The density and band gap of crystals that contain fluorine from calculations

In this section we compare 7 crystals that contain fluorine. With PBEsol in VASP, we calculate their density and band gap, which the table lists. We do not calculate the mean atomic mass. We take it from the formula of each crystal.

```
crystal    structure  density (g/cm³)  mean atomic mass (u)  band gap (eV)
LiAu2F6         P321            6.696                 57.21           0.00
BaCoF4        Cmc2_1            5.164                 45.38           0.17
GeF2        fluorite            4.557                 36.88           3.69
KAlF4           Cmmm            2.706                 23.68           6.65
Ca2Mg2OF6       Pmmn            3.166                 23.52           4.62
NaF        rock salt            2.812                 20.99           6.18
BeF2        fluorite            3.385                 15.67           6.28
```

At 6.696 g/cm³, the density of LiAu2F6 is the highest density in the table. The lowest density belongs to KAlF4, with 2.706 g/cm³. Most crystals follow one pattern here: the larger the band gap, the lower the density. Compared with Ca2Mg2OF6, BeF2 goes against the trend. It has a larger band gap, 6.28 eV instead of 4.62 eV, and still its density of 3.385 g/cm³ is higher than the 3.166 g/cm³ of Ca2Mg2OF6.

Band gaps calculated with PBEsol are usually smaller than measured ones.